Computed values of electron affinity, ionisation energy and minimum direct gap, films that contain silicon

We ran LDA calculations in VASP for 15 films that contain silicon. The table gives the resulting electron affinity, ionisation energy and minimum direct gap for each of them. The structures used here come from an earlier relaxation with PBE.

```
crystal,crystal structure,film,electron affinity (eV),ionisation energy (eV),minimum direct gap (eV)
SiGe3(10-10),P6_3mc,"3.5 Å, H-capped",3.52,5.037,1.5
MgSiO3(11-20),R3c,4.9 Å,3.52,6.645,3.1
Si2GeC(100),Pmn2_1,8.6 Å,4.61,4.966,0.7
HfSiO4(110),F-43m,11.7 Å,5.05,5.827,0.8
SiGe(110),zinc blende,"9.9 Å, H-capped",3.64,4.654,1.0
Si2Sn(11-20),P-3m1,"8.3 Å, H-capped",3.69,4.849,1.2
Si2GeSn(11-20),P3m1,"6.2 Å, H-capped",3.34,5.207,2.2
SiC(110),zinc blende,"12.4 Å, H-capped",3.45,5.205,1.8
Si4GeSn(010),Imm2,"6.1 Å, H-capped",3.72,4.727,1.0
SiO2(110),C222_1,4.4 Å,3.39,8.660,5.3
SiGe5(100),I-4m2,"8.1 Å, H-capped",3.73,4.628,0.9
Si2Ge(11-20),P3m1,"3.9 Å, H-capped",3.16,5.200,2.0
ZrSiO4(001),I4_1/a,8.0 Å,3.74,7.731,4.1
MgSiN2(100),Pna2_1,10.6 Å,2.94,5.069,2.2
Si5Ge(100),Imm2,"7.8 Å, H-capped",3.72,4.827,1.1
```

Looking at the ionisation energy column, the values range from 4.628 eV for SiGe5(100) up to 8.660 eV for SiO2(110). On the whole, a higher ionisation energy tends to come with a larger minimum direct gap. HfSiO4(110) and SiGe3(10-10) go against this tendency. With an ionisation energy of 5.827 eV, HfSiO4(110) is above SiGe3(10-10) (5.037 eV), while the minimum direct gap of HfSiO4(110), 0.8 eV, is smaller than that of SiGe3(10-10), 1.5 eV. Likewise, Si2GeC(100) does not follow the tendency when set beside SiGe(110). Its ionisation energy (4.966 eV) is higher than that of SiGe(110) (4.654 eV), while its minimum direct gap (0.7 eV) is smaller than that of SiGe(110) (1.0 eV). Splitting the table helps here: the 4 crystals that contain oxygen have an average ionisation energy of 7.216 eV, the other crystals one of 4.943 eV.